Below you will find 17 crystals of space group Pm. Their volume per atom, formation energy and minimum optical phonon frequency were calculated with SevenNet-l3i5, and SevenNet was the program used.

```
crystal      volume per atom (Å³)  formation energy (eV/atom)  min. optical phonon at Γ (cm⁻¹)
NbSi5SnC5                    13.4                      0.1158                            57.14
Co3Ru3WMo                    13.2                     -0.0665                            56.01
In3Ag5O4                     19.3                     -0.3290                           -41.04
CoNiPt2Ge4                   15.1                     -0.3870                            64.57
Ni3PdSi3Ge                   13.2                     -0.4564                           106.52
Cd3PbTe2Se2                  35.6                     -0.4804                            10.97
Co2Ru2Si3Ge                  13.1                     -0.4821                           110.87
TiNi2IrSi4                   12.9                     -0.4942                            96.05
NiIr3Si3Ge                   14.3                     -0.5669                            71.09
Ni2PtRuSi4                   13.5                     -0.5812                            88.13
HfTiCr2N2                    11.6                     -0.7665                            91.98
MgZn7Se8                     24.1                     -0.7714                            36.32
HfSi5N8                      11.7                     -1.0913                            54.34
Zr2HfTiN2                    15.2                     -1.2681                            35.75
ZrGe2SnO6                    14.4                     -1.7570                          -220.40
SiGeSn2O8                    10.7                     -1.7773                           120.57
ZrHfSn2O8                    12.2                     -2.4446                            66.95
```

As a general pattern, the volume per atom tends to be smaller where the minimum optical phonon frequency is higher. Some crystals may not follow it. Exceptions do occur, such as Ni2PtRuSi4 compared with HfSi5N8. With 88.13 cm⁻¹ against 54.34 cm⁻¹, Ni2PtRuSi4 has the higher minimum optical phonon frequency, but its volume per atom (13.5 Å³) is larger than that of HfSi5N8 (11.7 Å³). If we average separately, the 3 crystals that contain zirconium reach a mean minimum optical phonon frequency of -39.23 cm⁻¹, and the rest reach 65.97 cm⁻¹. Whenever a phonon frequency in the table is negative, read it as an imaginary frequency. This means that the structure, as given, is not stable.